Using SIESTA 5.4.2 at the PBE level, we obtain the Poisson's ratio, product of resistivity and mean free path and lattice parameter a for 10 crystals with the fcc structure. The table below summarizes them.

| crystal | Poisson's ratio | resistivity × mean free path (×10⁻¹⁶ Ω m²) | a (Å) |
|---|---|---|---|
| Pt | 0.399 | 3.60 | 3.97 |
| Pd | 0.386 | 4.41 | 3.94 |
| Ag | 0.379 | 8.68 | 4.17 |
| Ti | 0.368 | 5.54 | 4.12 |
| Zr | 0.351 | 5.90 | 4.54 |
| Li | 0.321 | 9.29 | 4.29 |
| Al | 0.313 | 4.98 | 4.03 |
| Rh | 0.257 | 3.29 | 3.84 |
| Y | 0.253 | 10.71 | 5.05 |
| Ir | 0.251 | 3.71 | 3.87 |

On the whole, the product of resistivity and mean free path grows with the lattice parameter a, although the trend admits exceptions. Pt and Pd depart from the trend. With a lattice parameter a of 3.97 Å, Pt exceeds Pd (3.94 Å), yet the product of resistivity and mean free path of Pt, 3.60 ×10⁻¹⁶ Ω m², is smaller than that of Pd, 4.41 ×10⁻¹⁶ Ω m². The lattice parameter a spans a range from 3.84 Å for Rh to 5.05 Å for Y.